The table lists the band gaps of 9 crystals that contain silver, as calculated at the HSE06@PBE level with GPAW. All structures had been relaxed previously, using PBEsol. The mean atomic mass was determined from the formula of each crystal, not from the calculations.

```
crystal     structure  band gap (eV)  mean atomic mass (u)
Ba2AgSb       Heusler            0.5                   126
AgAuS            Cmcm            1.2                   112
K2Ag2TeSe        P4mm            1.4                    83
Ag5SbS4        Cmc2_1            1.3                    79
Na2Ag2TeSe       P4mm            0.9                    78
KAgBr2         P4/mmm            2.3                    77
InAgS2          I-42d            1.4                    72
LiAg2PS4        I-42m            2.9                    48
K2InAgF6        Fm-3m            3.4                    41
```

Where the band gap is larger, the mean atomic mass is mostly lower. K2Ag2TeSe goes against this: its band gap is larger than that of Na2Ag2TeSe (1.4 eV against 0.9 eV), yet its mean atomic mass is higher (83 u against 78 u). When the crystals are divided according to whether they contain potassium, mean band gaps of 2.4 eV (for the 3 that do) and 1.4 eV (for the others) are found. Among the crystals listed, the band gap is largest for K2InAgF6, at 3.4 eV, and smallest for Ba2AgSb, at 0.5 eV.